# Results for films that contain silicon: band gap, surface energy relative to the bulk and H2 and electron affinity

Each of the 9 films that contain silicon below was calculated with PBE in Quantum ESPRESSO 7.5, and the table gives the resulting band gap, surface energy relative to the bulk and H2 and electron affinity.

```
crystal,crystal structure,film,band gap (eV),surface energy against bulk and H2 (J/m²),electron affinity (eV)
SiC(110),zinc blende,"4.6 Å, H-capped",2.74,-0.114,2.5
SiGe(110),zinc blende,"6.0 Å, H-capped",1.56,0.185,3.2
SiGe2(100),I-4m2,"6.0 Å, H-capped",1.47,0.223,3.2
Si2Ge(11-20),P3m1,"5.9 Å, H-capped",1.53,0.150,3.3
Si3GeSn2(11-20),P3m1,"8.4 Å, H-capped",1.08,0.150,3.5
Si2Ge3Sn(11-20),P3m1,"8.2 Å, H-capped",1.08,0.163,3.5
SiGe5(010),Imm2,"12.1 Å, H-capped",0.65,0.328,3.8
Si3Ge(010),Imm2,"12.9 Å, H-capped",0.58,0.181,3.9
Si7Ge(010),Cmm2,"4.7 Å, H-capped",1.07,0.383,4.0
```

The band gap and the electron affinity tend to run against each other. A larger band gap usually comes with a smaller electron affinity. Compare Si2Ge(11-20) and SiGe2(100): the band gap is 1.53 eV for Si2Ge(11-20) and 1.47 eV for SiGe2(100), while the electron affinity is 3.3 eV and 3.2 eV. So here the larger band gap goes with the larger electron affinity. The largest electron affinity in the set belongs to Si7Ge(010) at 4.0 eV, the smallest to SiC(110) at 2.5 eV.